Oxygen vacancies in crystals that contain oxygen: density of states near the Fermi level and outward shift of the neighbours

Calculated data: density of states near the Fermi level and outward shift of the neighbours of 11 oxygen vacancies in crystals that contain oxygen. Method: r2SCAN. Program: VASP 6.6.1.

| crystal | crystal structure | defect | DOS within 0.4 eV of the Fermi level (states/eV per atom) | mean outward shift of neighbours (Å) |
|---|---|---|---|---|
| TaWO4 | Cmmm | O vacancy (next to 1 Ta and 2 W), cell of 23 atoms | 0.3 | -0.145 |
| IrWO6 | P4/mmm | O vacancy (next to 2 Ir), cell of 31 atoms | 0.4 | 0.176 |
| TiRuO4 | P-42_1m | O vacancy (next to 1 Ru and 2 Ti), cell of 23 atoms | 0.4 | 0.243 |
| Ir2RuWO8 | Cmm2 | O vacancy (site 2 of 4), cell of 23 atoms | 0.4 | -0.144 |
| TiIrO4 | P-42_1m | O vacancy (next to 1 Ir and 2 Ti), cell of 23 atoms | 0.3 | 0.219 |
| BaCoO3 | P6_3/mmc | O vacancy, cell of 29 atoms | 0.3 | 0.107 |
| Ag5Pb2O6 | P-31m | O vacancy, cell of 25 atoms | 0.2 | -0.227 |
| Zr4O | Pm-3m | O vacancy, cell of 39 atoms | 0.8 | -0.007 |
| ReWO6 | Cmmm | O vacancy (site 6 of 6), cell of 23 atoms | 0.3 | 0.151 |
| IrO2 | rutile | O vacancy, cell of 23 atoms | 0.5 | -0.131 |
| ReW2O9 | Cmmm | O vacancy (site 2 of 4), cell of 23 atoms | 0.3 | 0.179 |

There is no clear link between density of states near the Fermi level and outward shift of the neighbours here. The largest outward shift of the neighbours is that of the O vacancy in TiRuO4, at 0.243 Å. The smallest outward shift of the neighbours is that of the O vacancy in Ag5Pb2O6, at -0.227 Å.